Here I collect 14 crystals that contain aluminium together with their volume per atom and band gap. All values come from my own PBE calculations in Quantum ESPRESSO.

| crystal | structure | volume per atom (Å³) | band gap (eV) |
|---|---|---|---|
| Al2HgTe4 | I-4 | 33.676 | 1.081 |
| AlGaSe3 | R32 | 21.720 | 0.000 |
| Ta2Al | P4_2/mnm | 17.155 | 0.000 |
| AlAg | P4/nmm | 17.026 | 0.000 |
| Al2Cu | I4/mcm | 14.914 | 0.000 |
| AlGa2P3O12 | C2 | 13.567 | 4.660 |
| AlCoRu2 | P-3m1 | 13.312 | 0.000 |
| Ti3AlC2 | P6_3/mmc | 12.755 | 0.000 |
| Al2In3BN6 | P31m | 12.264 | 0.773 |
| AlIn2BN4 | I-42m | 11.544 | 0.796 |
| Y2ScAlO6 | Fm-3m | 11.476 | 2.603 |
| YAlO3 | cubic perovskite | 10.272 | 2.865 |
| Al2SiO5 | Cmcm | 9.525 | 5.453 |
| Al2O3 | Ia-3 | 9.082 | 5.222 |

The volume per atom hardly separates AlGa2P3O12 from AlCoRu2, at 13.567 Å³ and 13.312 Å³, while the band gap does, at 4.660 eV and 0.000 eV. Where the volume per atom is larger, the band gap is mostly smaller. I would point to Al2HgTe4 and AlCoRu2 as a case that goes against this. Although Al2HgTe4 has the larger volume per atom (33.676 Å³, compared with 13.312 Å³), its band gap (1.081 eV) is larger than that of AlCoRu2 (0.000 eV). The mean band gap is 4.161 eV for the 5 crystals that contain oxygen and 0.294 eV for all others.